Films with (110) faces: computed mean nearest-neighbour distance and work function

For 11 films with (110) faces, mean nearest-neighbour distance and work function were calculated with PBEsol in VASP 6.6.1. The table sums up what came out.

| crystal | crystal structure | film | mean nearest-neighbour distance (Å) | work function (eV) |
|---|---|---|---|---|
| PbSe(110) | rock salt | 10.8 Å | 2.941 | 4.42 |
| AuSn(110) | CsCl type | 9.9 Å | 2.938 | 4.36 |
| Zr2CuPt(110) | P4/mmm | 9.4 Å | 2.705 | 3.79 |
| MgRh(110) | – | 11 Å, Rh at the surface | 2.639 | 4.37 |
| TiV2W(110) | Heusler | 6.5 Å | 2.569 | 4.75 |
| ZrNiSn(110) | half-Heusler | 10.7 Å | 2.560 | 4.08 |
| WMoSi4(110) | C2/m | 8.9 Å | 2.538 | 5.02 |
| Cu(110) | – | 8 Å, Cu at the surface | 2.453 | 4.54 |
| NiPtSiGe(110) | P4mm | 9.5 Å | 2.351 | 4.90 |
| FeSi(110) | CsCl type | 5.8 Å | 2.347 | 5.04 |
| Co3W2Si10(110) | – | 10 Å, W at the surface | 2.304 | 4.91 |

- The work function is largest for FeSi(110), at 5.04 eV, and smallest for Zr2CuPt(110), at 3.79 eV.
- In most cases a larger mean nearest-neighbour distance goes along with a smaller work function.
- PbSe(110) goes against this: its mean nearest-neighbour distance is larger than that of ZrNiSn(110) (2.941 Å against 2.560 Å), yet its work function is larger (4.42 eV against 4.08 eV).